# Table of mean nearest-neighbour distance and surface energy for films with (100) faces

The table below covers 10 films with (100) faces. Its columns give the mean nearest-neighbour distance and surface energy. None of these values was measured. They come from r2SCAN calculations in the unnamed plane-wave code.

| crystal | crystal structure | film | mean nearest-neighbour distance (Å) | surface energy (J/m²) |
|---|---|---|---|---|
| BaSi(100) | Cmcm | 12.3 Å | 2.93 | 0.899 |
| NiSi(100) | Pnma | 13.0 Å | 2.26 | 2.355 |
| InAu3Sb2(100) | I4/mmm | 5.9 Å | 2.75 | 0.636 |
| AlIn6(100) | C2/m | 5.8 Å | 3.06 | 0.353 |
| KHg2(100) | Imma | 5.1 Å | 3.23 | 0.304 |
| SrCaSb(100) | I4/mmm | 12.1 Å | 3.28 | 0.736 |
| ThSb2(100) | P4/nmm | 4.4 Å | 3.02 | 0.800 |
| In5Sb2P3(100) | Imm2 | 8.6 Å | 2.59 | 0.536 |
| YNi2Si2(100) | I4/mmm | 5.9 Å | 2.37 | 1.930 |
| AlCu(100) | C2/m | 8.9 Å | 2.45 | 1.504 |

- The highest surface energy belongs to NiSi(100) (2.355 J/m²). The lowest surface energy belongs to KHg2(100) (0.304 J/m²).
- Compare the surface energy with the mean nearest-neighbour distance. On the whole, a higher surface energy comes with a smaller mean nearest-neighbour distance.
- Take ThSb2(100) and In5Sb2P3(100). The surface energy of ThSb2(100) is higher, 0.800 J/m² against 0.536 J/m². But its mean nearest-neighbour distance is larger, 3.02 Å against 2.59 Å.
- Among the crystals that contain silicon, 3 in all, the mean surface energy is 1.728 J/m². Among the others it is 0.696 J/m².